# Calculated values of densities of states near the Fermi level for crystals of space group Pmm2

Calculations with WC in FLEUR MaX-R8.1 yield the densities of states near the Fermi level for 7 crystals of space group Pmm2. These values make up the table. The calculations start from structures relaxed with another method, PBEsol. No calculation enters the mean atomic mass. It is derived from the formula of each crystal.

| crystal | DOS within 0.2 eV of the Fermi level (states/eV per atom) | mean atomic mass (u) |
|---|---|---|
| TiTaCo5Ru | 1.1 | 78 |
| SrHf7 | 0.9 | 167 |
| ZrTiSiGe | 0.5 | 60 |
| NbCrW2C4 | 0.4 | 70 |
| CuAg5Sn2 | 0.3 | 105 |
| Na3Sb | 0.2 | 48 |
| NbVN2 | 0.1 | 43 |

Among these crystals, TiTaCo5Ru reaches the highest density of states near the Fermi level. The crystal with the lowest density of states near the Fermi level is NbVN2. On the whole, the crystals with the higher mean atomic mass are also those with the higher density of states near the Fermi level. Compare CuAg5Sn2 with ZrTiSiGe. The mean atomic mass is 105 u for CuAg5Sn2 and 60 u for ZrTiSiGe. The density of states near the Fermi level, however, is 0.3 states/eV per atom for CuAg5Sn2 and 0.5 states/eV per atom for ZrTiSiGe, so it is lower for CuAg5Sn2.